Results for crystals of space group P-43m: mean nearest-neighbour distance and shear modulus

The values in this table come from LAK calculations in VASP and cover the mean nearest-neighbour distance and shear modulus of 6 crystals of space group P-43m.

```
crystal   mean nearest-neighbour distance (Å)  shear modulus (GPa)
Al4AsP3                                2.3981                 54.1
Al4Sb3As                               2.6041                 36.8
Al4As3P                                2.4334                 50.4
Zr3GeO8                                1.9814                 95.1
SnC7                                   1.7279                198.1
Al4SbAs3                               2.5264                 43.6
```

Without exception, the crystal ranked first in shear modulus ranks last in mean nearest-neighbour distance, and so on down the list. The shear modulus ranges from 36.8 GPa for Al4Sb3As to 198.1 GPa for SnC7.